Point defects in crystals that contain gallium, computed distance to the site's neighbours and change in volume per atom

This entry records calculated distance to the site's neighbours and change in volume per atom for 11 point defects in crystals that contain gallium. All values were obtained with PET-OMat-S as implemented in UPET 0.3.1.

| crystal | crystal structure | defect | mean distance to neighbours (Å) | change in volume (%) |
|---|---|---|---|---|
| Ga3SbAs2 | P3m1 | Ge-doped, cell of 24 atoms | 2.449 | -2.227 |
| AlGaIn2O6 | R3 | 25% Zn | 2.153 | -1.621 |
| InGaZnO4 | R3m | Pt-doped, cell of 28 atoms | 2.089 | -0.807 |
| AlGa2Sb3 | Cm | 25% Si | 2.663 | -0.067 |
| Ga3InAs4 | R3m | Si-doped, cell of 32 atoms | 2.464 | -0.002 |
| Al3Ga2Sb5 | R3m | Sn-doped, cell of 30 atoms | 2.655 | 0.087 |
| Ga3Te4 | Fd-3m | Ge-doped, cell of 28 atoms | 2.945 | 0.346 |
| Al3Ga2Sb4As | R3m | 25% Hg | 2.833 | 1.426 |
| Ga3Sb2P | P3m1 | 16.7% Ge | 2.607 | 1.685 |
| Ga2Ag2TeS3 | C2 | Pb-doped, cell of 32 atoms | 2.845 | 2.677 |
| AlGa2As3 | P3m1 | Bi-doped, cell of 24 atoms | 2.675 | 2.978 |

Bi-doped AlGa2As3 shows the largest change in volume per atom, 2.978 %, whereas Ge-doped Ga3SbAs2 shows the smallest, -2.227 %. A larger change in volume per atom generally goes together with a larger distance to the site's neighbours in this table. Bi-doped AlGa2As3 and Ge-doped Ga3Te4 run against this tendency. Bi-doped AlGa2As3 has the larger change in volume per atom of the two (2.978 % against 0.346 %), yet its distance to the site's neighbours is smaller (2.675 Å against 2.945 Å). Averaged over the 3 crystals that contain indium, the change in volume per atom is -0.810 %. For the others the average is 0.863 %.